In a series of GPAW calculations with PBEsol, the maximum zone-centre phonon frequency without LO shift, minimum optical phonon frequency and effective electron mass were determined for 13 crystals that contain lead, and the table summarizes the outcome.

| crystal | structure | max. phonon at Γ, no LO shift (cm⁻¹) | min. optical phonon at Γ (cm⁻¹) | electron mass (mₑ) |
|---|---|---|---|---|
| RbPbI3 | cubic perovskite | 77.5 | -32 | 0.15 |
| Na2SnPbI6 | P4/mmm | 125.3 | -79 | 0.09 |
| ZnPbSe2 | P-4m2 | 183.1 | 39 | 0.28 |
| ZnPbTeSe | R3m | 191.6 | 23 | 0.42 |
| Ba3PbS4 | Pm-3m | 194.8 | -111 | 0.21 |
| ZnPbSeS | R3m | 213.4 | 62 | 0.46 |
| PbF2 | fluorite | 248.4 | 104 | 0.60 |
| BaPbCl6 | R-3m | 269.4 | -45 | 0.23 |
| SrPbF4 | R-3m | 302.2 | 66 | 0.59 |
| Zn3PbSe2S2 | Cmm2 | 325.2 | 32 | 0.27 |
| ZrPbSeO2 | P4/mmm | 395.0 | -194 | 0.12 |
| Ba2TiPbO6 | P4mm | 714.1 | 71 | 0.44 |
| ZrHfPb2O6 | P4mm | 784.4 | -83 | 0.32 |

At the upper end of the effective electron mass values stands PbF2 with 0.60 mₑ, and at the lower end stands Na2SnPbI6 with 0.09 mₑ. A general tendency emerges from the data, in that a larger effective electron mass is usually found in crystals with a higher minimum optical phonon frequency. One pair that departs from this trend is RbPbI3 and ZrHfPb2O6. Although the minimum optical phonon frequency of RbPbI3 is higher (-32 cm⁻¹ compared with -83 cm⁻¹), its effective electron mass of 0.15 mₑ is smaller than the 0.32 mₑ found for ZrHfPb2O6. As recorded in the phonon table that follows, imaginary frequencies are written as negative values. Whenever one appears, the structure cannot be regarded as stable in its present form. The calculations leave open whether each crystal can be made in practice, and some of them exist only on paper.